**Calculated Fermi velocities for crystals that contain vanadium**

The numbers below are calculated, not measured. They give Fermi velocities for 11 crystals that contain vanadium, from AM05 runs in SIESTA. Before these runs, the structures were relaxed with a different method, PBEsol. The mean atomic mass follows from the formula alone. The calculations don't give it.

```
crystal     structure  mean Fermi velocity (×10⁵ m/s)  mean atomic mass (u)
VNiSi    half-Heusler                             1.4                    46
VAlFeCo         F-43m                             1.6                    48
VCo2Si        Heusler                             1.8                    49
V2C         CdI2 type                             2.1                    38
TiVMnFe          P4mm                             3.5                    52
VMoN2          P4/mmm                             4.0                    44
ZrVN2          P4/mmm                             4.3                    43
TaVSi2           Pmm2                             4.4                    72
VWN2           P4/mmm                             4.4                    66
HfVN2          P4/mmm                             4.4                    64
NbVN2          P4/mmm                             4.9                    43
```

Sorting by Fermi velocity doesn't put the mean atomic masses in any clear order. Group the crystals by whether they contain nitrogen. The 5 that do have a mean Fermi velocity of 4.4 ×10⁵ m/s. The others come to 2.5 ×10⁵ m/s.